# Substitution energy and distance to the site's neighbours, silicon-doped crystals

Table lists 9 silicon-doped crystals with substitution energy and distance to the site's neighbours, calculated with PET-OMat-S in UPET.

| crystal | crystal structure | defect | substitution energy (eV) | mean distance to neighbours (Å) |
|---|---|---|---|---|
| HfTa2C3 | Immm | Si-doped, −1.5% biaxial strain in the (001) plane, cell of 30 atoms | 4.33 | 2.389 |
| Al2O3 | R-3 | Si-doped, cell of 40 atoms | 3.17 | 1.846 |
| SrZn2P2 | P-3m1 | Si-doped, cell of 30 atoms | 1.84 | 2.472 |
| AlGaIn2O6 | R3 | Si-doped, cell of 40 atoms | 1.81 | 1.856 |
| Sc2C | CdI2 type | Si-doped, cell of 27 atoms | 1.61 | 2.550 |
| LaAl2Ge2 | P-3m1 | Si-doped, cell of 30 atoms | 0.15 | 2.534 |
| Ti2AlN | P6_3/mmc | Si-doped, cell of 32 atoms | -0.12 | 2.886 |
| Ti3Al | P6_3/mmc | Si-doped, cell of 24 atoms | -0.76 | 2.811 |
| V3Al | Pm-3n | Si-doped, cell of 32 atoms | -1.32 | 2.622 |

Si-doped HfTa2C3 has the highest substitution energy in the table, 4.33 eV. Si-doped V3Al has the lowest, -1.32 eV. Where the substitution energy is higher, the distance to the site's neighbours is mostly smaller. Exception: Si-doped Ti2AlN has the higher substitution energy (-0.12 eV vs -1.32 eV for Si-doped V3Al), but its distance to the site's neighbours is larger (2.886 Å vs 2.622 Å). Substitution energy is almost the same for Si-doped SrZn2P2 and Si-doped AlGaIn2O6, 1.84 eV and 1.81 eV. Distance to the site's neighbours differs clearly: 2.472 Å and 1.856 Å. All defects are neutral, and defect energies are given for exchange of atoms with the pure elements.